This brief records the band gap, ionisation energy and electron affinity calculated for 7 films that contain titanium. All values came from RPBE calculations run in VASP 6.6.1. The crystal structures had been relaxed with PBEsol before these calculations.

| crystal | crystal structure | film | band gap (eV) | ionisation energy (eV) | electron affinity (eV) |
|---|---|---|---|---|---|
| TiGe2O6(001) | C2 | 17.3 Å | 3.7 | 8.2 | 4.52 |
| TiO2(100) | P4_2/mnm | 9.2 Å | 2.4 | 7.5 | 5.12 |
| Ti5S2O8(001) | – | 12 Å, S at the surface | 1.0 | 6.8 | 5.83 |
| Ti5Se2O8(001) | – | 12 Å, Se at the surface | 0.5 | 6.1 | 5.57 |
| Sr2HfTiO6(100) | I4/m | 11.2 Å | 3.1 | 6.0 | 2.95 |
| TiSnS4(110) | Imma | 12.5 Å | 0.6 | 5.9 | 5.38 |
| MgTiAu2Ge2(11-20) | R3m | 4.3 Å | 0.2 | 4.4 | 4.14 |

The band gap mostly rose with the ionisation energy across the table. Against this, Ti5S2O8(001) had a higher ionisation energy than Sr2HfTiO6(100) (6.8 eV and 6.0 eV), while its band gap was smaller (1.0 eV and 3.1 eV). The ionisation energy hardly differed between Ti5Se2O8(001) (6.1 eV) and Sr2HfTiO6(100) (6.0 eV), while the band gap did: 0.5 eV against 3.1 eV.